Crystals that contain indium: calculated minimum optical phonon frequency, transverse speed of sound and estimated Vickers hardness

The following table summarises minimum optical phonon frequency, transverse speed of sound and estimated Vickers hardness for 7 crystals that contain indium. The values were computed in the unnamed code at the r2SCAN level.

| crystal | structure | min. optical phonon at Γ (cm⁻¹) | transverse speed of sound (km/s) | estimated Vickers hardness (GPa) |
|---|---|---|---|---|
| GaIn2Sb3 | Imm2 | 43.4 | 2.14 | 4 |
| In3AsPN | P3m1 | 39.6 | 2.29 | 4 |
| GaIn2SbAs2 | P3m1 | 35.9 | 2.29 | 4 |
| GaInAsN | I2_12_12_1 | 85.0 | 2.76 | 7 |
| AlGaIn2AsP3 | Cm | 53.1 | 3.06 | 6 |
| AlGa2In3N6 | P31m | 117.2 | 3.52 | 12 |
| AlGa3In2N6 | P31m | 122.3 | 3.86 | 14 |

- At the ends of the range of the minimum optical phonon frequency stand AlGa3In2N6 (122.3 cm⁻¹) and GaIn2SbAs2 (35.9 cm⁻¹).
- The estimated Vickers hardness and the minimum optical phonon frequency tend to rise together, with a higher estimated Vickers hardness usually accompanied by a higher minimum optical phonon frequency.
- Averaged over the 4 crystals that contain nitrogen, the minimum optical phonon frequency is 91.0 cm⁻¹. For the remaining crystals the average is 44.1 cm⁻¹.